Ionisation energy, maximum atomic spin moment and electron affinity for single layers, as calculated

The following table holds 6 single layers. For each of them the ionisation energy, maximum atomic spin moment and electron affinity were calculated with LDA, and the program used was SIESTA.

\begin{tabular}{lrrr}
\hline
crystal & ionisation energy (eV) & max. spin moment of an atom (μB) & electron affinity (eV) \\
\hline
MnBi2Te4 & 4.86 & 4.22 & 4.365 \\
CrBrO & 4.95 & 2.77 & 4.640 \\
Cr2SiGeTe6 & 5.07 & 3.24 & 4.852 \\
MnBr2 & 5.63 & 4.44 & 4.708 \\
CdNi2Br6 & 5.99 & 1.31 & 5.414 \\
Zn3NiBr8 & 6.06 & 1.30 & 5.379 \\
\hline
\end{tabular}

The maximum atomic spin moment is largest for MnBr2, at 4.44 μB, and smallest for Zn3NiBr8, at 1.30 μB. The maximum atomic spin moment and the electron affinity tend to move in opposite directions: crystals with a larger maximum atomic spin moment usually have a smaller electron affinity. Cr2SiGeTe6 and CrBrO go against this. Although Cr2SiGeTe6 has the larger maximum atomic spin moment of the two (3.24 μB and 2.77 μB), its electron affinity of 4.852 eV is larger than the 4.640 eV of CrBrO.